# Computed energy above the bulk, layer spacing and minimum direct gap of selected sheets that contain bismuth

Using VASP 6.6.1 at the PBE+D4 level, we calculated the energy above the bulk, layer spacing and minimum direct gap of 6 sheets that contain bismuth. The values are listed below.

| crystal | form | energy above the bulk (J/m²) | layer spacing (Å) | minimum direct gap (eV) |
|---|---|---|---|---|
| BiTeI | 2 layers | 0.3 | 6.8731 | 1.40 |
| AlBiS3 | 2 layers | 0.4 | 9.4070 | 0.78 |
| Bi2Se3 | 3 layers | 0.4 | 9.5094 | 0.39 |
| BiClO | 2 layers | 0.4 | 7.4503 | 3.20 |
| Bi2Te2Se | 3 layers | 0.4 | 9.9448 | 0.39 |
| Bi2Te3 | 3 layers | 0.4 | 10.1469 | 0.46 |

The minimum direct gap and the layer spacing broadly move in opposite directions. A crystal with a larger minimum direct gap will usually have a smaller layer spacing, though not always. The trend does not hold everywhere. Compare Bi2Te3 and Bi2Se3, with a minimum direct gap of 0.46 eV and 0.39 eV respectively. Although Bi2Te3 has the larger minimum direct gap, its layer spacing of 10.1469 Å is larger than the 9.5094 Å found for Bi2Se3. The largest layer spacing here is that of Bi2Te3, 10.1469 Å, and the smallest is found for BiTeI, 6.8731 Å.